## Calculated density of states near the Fermi level and mean nearest-neighbour distance of crystals of space group C2/m that contain nitrogen

The table lists density of states near the Fermi level and mean nearest-neighbour distance for 9 crystals of space group C2/m that contain nitrogen, calculated with PBEsol in VASP.

```
crystal	DOS within 0.2 eV of the Fermi level (states/eV per atom)	mean nearest-neighbour distance (Å)
La5SbN4	0.19	2.5429
Hf2WMoN4	0.24	2.2006
Zr5C2N3	0.28	2.2881
Zr5CN4	0.30	2.2716
ZrTaN2	0.32	2.2070
ZrTiN2	0.40	2.1665
Ti2TaNb2N5	0.42	2.1259
TaNb3N4	0.43	2.1495
Ta2Ru2CN3	0.44	2.0599
```

Crystals with a higher density of states near the Fermi level mostly have a smaller mean nearest-neighbour distance. Zr5CN4 and Hf2WMoN4 break the pattern. The density of states near the Fermi level of Zr5CN4 is higher (0.30 states/eV per atom against 0.24 states/eV per atom), but its mean nearest-neighbour distance is larger (2.2716 Å against 2.2006 Å). The mean nearest-neighbour distance is largest for La5SbN4, at 2.5429 Å, and smallest for Ta2Ru2CN3, at 2.0599 Å.